**Results for crystals that contain nickel: density of states near the Fermi level, degree of spin polarisation near the Fermi level and net spin moment per atom**

The density of states near the Fermi level, degree of spin polarisation near the Fermi level and net spin moment per atom of 11 crystals that contain nickel were computed in VASP at the r2SCAN+rVV10 level and are listed here. The crystal structures were relaxed beforehand with PBEsol. The mean atomic mass column is derived from each formula rather than computed.

| crystal | mean atomic mass (u) | DOS within 0.2 eV of the Fermi level (states/eV per atom) | degree of spin polarisation (%) | net moment per atom (μB) |
|---|---|---|---|---|
| Al4CoNiPd2 (I4mm) | 54.8 | 0.332 | 11.68 | 0.2 |
| FeNiB2 (Imma) | 34.0 | 0.340 | 32.57 | 0.2 |
| MnNi3 (Cu3Au type) | 57.8 | 0.466 | 25.02 | 1.4 |
| La2CrNiO6 (R-3) | 48.5 | 0.522 | 100.00 | 0.4 |
| Fe2Co3Ni3 (P-4m2) | 58.1 | 0.635 | 56.89 | 1.6 |
| CoNiCuSn (F-43m) | 75.0 | 0.645 | 43.62 | 0.4 |
| FeNi (WC type) | 57.3 | 0.685 | 62.22 | 1.7 |
| LaNi5 (P6/mmm) | 72.1 | 0.690 | 55.51 | 0.3 |
| FeCo2Ni4Pd (P-4m2) | 64.4 | 0.761 | 63.35 | 1.2 |
| CoNiCu (C2) | 60.4 | 0.900 | 67.87 | 0.8 |
| Ni3Pd (Cu3Au type) | 70.6 | 1.230 | 80.71 | 0.6 |

Of all entries, Ni3Pd reaches the highest density of states near the Fermi level (1.230 states/eV per atom) and Al4CoNiPd2 the lowest (0.332 states/eV per atom). In most pairs, the crystal with the higher mean atomic mass also has the higher density of states near the Fermi level. The tendency fails for CoNiCuSn and CoNiCu. Although CoNiCuSn has the higher mean atomic mass, 75.0 u against 60.4 u, its density of states near the Fermi level of 0.645 states/eV per atom is lower than the 0.900 states/eV per atom of CoNiCu.